### Table of density and volume per atom for crystals that contain copper

Below are the density and volume per atom of 18 crystals that contain copper. These were computed, not measured. We used MACE-MPA-0 as run in MACE 0.3.16. No calculation was needed for the mean atomic mass. The formula fixed it.

| crystal | density (g/cm³) | volume per atom (Å³) | mean atomic mass (u) |
|---|---|---|---|
| Zn2CuAs2O8 (P-1) | 4.7 | 12.83 | 36.32 |
| Co2CuS4 (spinel) | 4.8 | 15.33 | 44.24 |
| AlGaCuO4 (R3m) | 5.0 | 10.61 | 32.04 |
| CdCu2SiSe4 (I-4) | 5.2 | 23.37 | 72.93 |
| AlGaCu2O4 (P-6m2) | 5.5 | 10.86 | 35.97 |
| ZnCuO2 (R3m) | 5.5 | 12.07 | 40.23 |
| TlCuC2O6 (R-3) | 5.6 | 11.54 | 38.79 |
| Cu2HgI4 (I-42m) | 5.6 | 35.39 | 119.33 |
| Ti5Cu3 (P4/mmm) | 5.9 | 15.19 | 53.75 |
| Mg2Cu4SiSn (P-3m1) | 6.0 | 15.57 | 56.20 |
| TiCu (P4/nmm) | 6.4 | 14.41 | 55.71 |
| TiAlCu6 (Pmm2) | 7.4 | 12.73 | 57.02 |
| Cu3Sb (Pmmn) | 8.6 | 15.00 | 78.10 |
| CuPd2Sn (P4/mmm) | 10.3 | 16.00 | 98.77 |
| TiCuPt (half-Heusler) | 10.4 | 16.32 | 102.16 |
| Mn2CuPt (F-43m) | 11.1 | 13.75 | 92.13 |
| CuPt (R-3m) | 15.3 | 13.99 | 129.31 |
| CuPt3 (Cu3Au type) | 18.3 | 14.70 | 162.20 |

We saw a tendency in the table. Where the density was higher, the mean atomic mass was mostly higher too. The tendency failed for TiAlCu6 and Cu2HgI4. TiAlCu6 had a higher density (7.4 g/cm³ against 5.6 g/cm³). But its mean atomic mass of 57.02 u was lower than the 119.33 u of Cu2HgI4. Cu2HgI4 had heavier atoms than TiAlCu6 but a lower density. The reason was space. The volume per atom was 35.39 Å³ for Cu2HgI4 and 12.73 Å³ for TiAlCu6. Dividing mass by this volume put Cu2HgI4 behind. Among the crystals that contain platinum, 4 in all, the density averaged 13.8 g/cm³. The remaining crystals averaged 6.2 g/cm³.